How crystals that contain oxygen differ in mean nearest-neighbour distance, density and minimum direct gap

Calculations with rev-vdW-DF2 in Quantum ESPRESSO give the mean nearest-neighbour distance, density and minimum direct gap of 10 crystals that contain oxygen, collected in the table below. Of all the numbers in the table, only the mean atomic mass is fixed by the formula instead of calculated.

```
crystal            mean nearest-neighbour distance (Å)  mean atomic mass (u)  density (g/cm³)  minimum direct gap (eV)
PbO (zinc blende)                                2.438                   112             8.31                     0.63
BiBrO (P4/nmm)                                   2.627                   102             7.91                     2.24
Pb3TeO6 (P2_1/m)                                 2.069                    85             7.63                     1.24
Pb3SO6 (P2_1/m)                                  1.883                    75             7.47                     2.90
LiBiO2 (P4mm)                                    2.058                    62             7.27                     1.77
Ga2Cd2O5 (P-3m1)                                 2.129                    49             6.94                     0.86
Mg2CdPbO4 (P4mm)                                 2.104                    54             5.83                     1.02
Sn2OF2 (C2/m)                                    2.134                    58             5.14                     2.57
WCl2O2 (Pmc2_1)                                  1.987                    57             4.01                     1.97
SiO2 (CdI2 type)                                 1.804                    20             3.48                     6.26
```

- By and large, the higher the density, the higher the mean atomic mass.
- Ga2Cd2O5 and Sn2OF2 go against this tendency. Ga2Cd2O5 has the higher density (6.94 g/cm³ against 5.14 g/cm³), yet its mean atomic mass is lower than that of Sn2OF2: 49 u compared with 58 u.
- Despite the heavier atoms of Sn2OF2, its density falls below that of Ga2Cd2O5. The reason is that each of its atoms takes up 18.8 Å³, compared with 11.8 Å³ for Ga2Cd2O5.
- Among the 4 crystals that contain lead, the mean density is 7.31 g/cm³. For all the others it is 5.79 g/cm³.